# Computed values of formation energy and mean nearest-neighbour distance for crystals that contain niobium

Listed here are the formation energy and mean nearest-neighbour distance of 15 crystals that contain niobium, each value calculated with PET-MAD-S 1.6 in UPET 0.3.1.

| crystal | structure | formation energy (eV/atom) | mean nearest-neighbour distance (Å) |
|---|---|---|---|
| NbVN2 | P-6 | −1.21 | 1.964 |
| HfTi2Nb2N5 | R-3m | −1.64 | 2.162 |
| Nb2CN | Pmmn | −0.94 | 2.196 |
| Zr2HfNb2N5 | Cm | −1.65 | 2.207 |
| HfNbCN | P4/mmm | −1.28 | 2.247 |
| ZrNbC2 | P4/mmm | −0.85 | 2.291 |
| TiNbS4 | Pmn2_1 | −1.26 | 2.405 |
| NbS | I4_1md | −1.10 | 2.530 |
| Ta2NbSi6 | C222 | −0.49 | 2.562 |
| TaNbW2Si6Ge2 | Pm | −0.27 | 2.630 |
| Nb3Rh | Pm-3n | −0.31 | 2.647 |
| TaNb3Ru4 | Cmmm | −0.35 | 2.660 |
| NbAl10W | P321 | −0.21 | 2.758 |
| TiNb | R-3m | 0.07 | 2.826 |
| Zr7Nb2 | P-6m2 | 0.07 | 2.937 |

The formation energy tends to grow with the mean nearest-neighbour distance, with some exceptions. The tendency does not hold for Zr2HfNb2N5 and NbVN2. The mean nearest-neighbour distance of Zr2HfNb2N5 is larger (2.207 Å against 1.964 Å), but its formation energy (−1.65 eV/atom) is lower than that of NbVN2 (−1.21 eV/atom). I find another exception in TiNbS4 versus Nb2CN. The mean nearest-neighbour distance is larger for TiNbS4, 2.405 Å against 2.196 Å, but the formation energy of TiNbS4 (−1.26 eV/atom) is lower than that of Nb2CN (−0.94 eV/atom).